The following 7 crystals that contain cadmium are shown with density and volume per atom. The calculations used PBE and were run in the unnamed plane-wave code. The mean atomic mass was not calculated with the other values. It is taken from the formula.

| crystal | structure | density (g/cm³) | volume per atom (Å³) | mean atomic mass (u) |
|---|---|---|---|---|
| Cd3Mo | P6_3/mmc | 9.30 | 19.3 | 108.3 |
| Cd3O2 | P-3m1 | 7.80 | 15.7 | 73.8 |
| Cd2HgTe3 | I4/mmm | 7.75 | 28.9 | 134.7 |
| Cd2TeO | P-4m2 | 6.15 | 24.9 | 92.1 |
| Cd2H | cubic Laves | 5.57 | 22.4 | 75.3 |
| CdSe | R3m | 5.34 | 29.7 | 95.7 |
| CdAgBr3 | R3m | 3.41 | 44.8 | 92.0 |

A larger volume per atom goes with a lower density in most cases here. This does not hold for Cd2HgTe3 and Cd2H. Cd2HgTe3 has the larger volume per atom of the two, 28.9 Å³ against 22.4 Å³. Its density of 7.75 g/cm³ is higher than the 5.57 g/cm³ of Cd2H.

Density is mean atomic mass over volume per atom. For Cd2HgTe3 the volume per atom is larger than for Cd2H. But the mean atomic mass is 134.7 u, against 75.3 u. So Cd2HgTe3 is the denser of the two. At 9.30 g/cm³, the density of Cd3Mo is the highest here. The density of CdAgBr3, 3.41 g/cm³, is the lowest. Densities from PBE are usually slightly too low. This is because its volumes are slightly larger than measured.